**Outward shift of the neighbours and maximum shift of a host atom for copper vacancies**

Using VASP 6.6.1 with PBE, we calculated the outward shift of the neighbours and maximum shift of a host atom of 11 copper vacancies, and the results are collected in the table.

```
crystal,crystal structure,defect,mean outward shift of neighbours (Å),max. shift of a host atom (Å)
TaCu3Se4,P-43m,"Cu vacancy, cell of 31 atoms",0.02,0.050
AlCu,WC type,"Cu vacancy, cell of 35 atoms",-0.02,0.081
GaCuSe2,I-42d,"Cu vacancy, cell of 31 atoms",-0.10,0.108
InCuSn2O6,R3,"Cu vacancy, cell of 39 atoms",0.13,0.127
InCuAu2,P4/mmm,"Cu vacancy, +1% biaxial strain in the (001) plane, cell of 31 atoms",0.00,0.146
NaCuAs,P6_3/mmc,"Cu vacancy, cell of 23 atoms",0.16,0.159
GaCuS2,P3m1,"Cu vacancy, −4.5% biaxial strain in the (0001) plane, cell of 35 atoms",-0.13,0.199
AlNiCuAg,F-43m,"Cu vacancy, cell of 31 atoms",-0.12,0.291
Al5Cu2AgIr2,Cm,"Cu vacancy (10-fold site), cell of 29 atoms",-0.03,0.295
InCu3O2,R-3m,"Cu vacancy, cell of 23 atoms",0.13,0.322
LiCuO,C2/m,"Cu vacancy (5-fold site), cell of 23 atoms",0.78,1.237
```

Here, maximum shift of a host atom and outward shift of the neighbours show no consistent connection.